The densities of crystals of space group Immm that contain nitrogen from calculation

Below are the densities of 11 crystals of space group Immm that contain nitrogen. They were calculated, not measured. The method was PBE, and the program was VASP 6.6.1. The mean atomic mass was taken from the formula. The calculations do not affect it.

| crystal | mean atomic mass (u) | density (g/cm³) |
|---|---|---|
| Sc6GaN7 | 31 | 4.585 |
| Lu2Sc3N5 | 55 | 7.482 |
| YAl4N5 | 27 | 4.484 |
| ZrNb4N5 | 53 | 7.993 |
| ZrHf2CN2 | 81 | 11.143 |
| Sc6InN7 | 34 | 4.870 |
| ZrIn2N3 | 60 | 7.425 |
| Sc6AlN7 | 28 | 4.203 |
| ZrTi4N5 | 35 | 5.765 |
| Ti2WN3 | 54 | 9.085 |
| LuBi2N3 | 106 | 11.002 |

The density ranges from 4.203 g/cm³ for Sc6AlN7 to 11.143 g/cm³ for ZrHf2CN2. Where the mean atomic mass is higher, the density is mostly higher too. Compare ZrIn2N3 with ZrNb4N5. ZrIn2N3 has the higher mean atomic mass of the two, 60 u against 53 u. Its density is still lower, 7.425 g/cm³ against 7.993 g/cm³. This pair is an exception. The heavier atoms of ZrIn2N3 would raise its density. Their larger volume lowers it more. The volumes per atom are 13.53 Å³ for ZrIn2N3 and 11.07 Å³ for ZrNb4N5. This accounts for ZrIn2N3 being the less dense crystal. The series Sc6AlN7 4.203 g/cm³, Sc6GaN7 4.585 g/cm³, Sc6InN7 4.870 g/cm³ follows one group of the periodic table downward. Each step raises the density. The mean density is 5.285 g/cm³ for the 4 crystals that contain scandium. For the rest it is 8.128 g/cm³.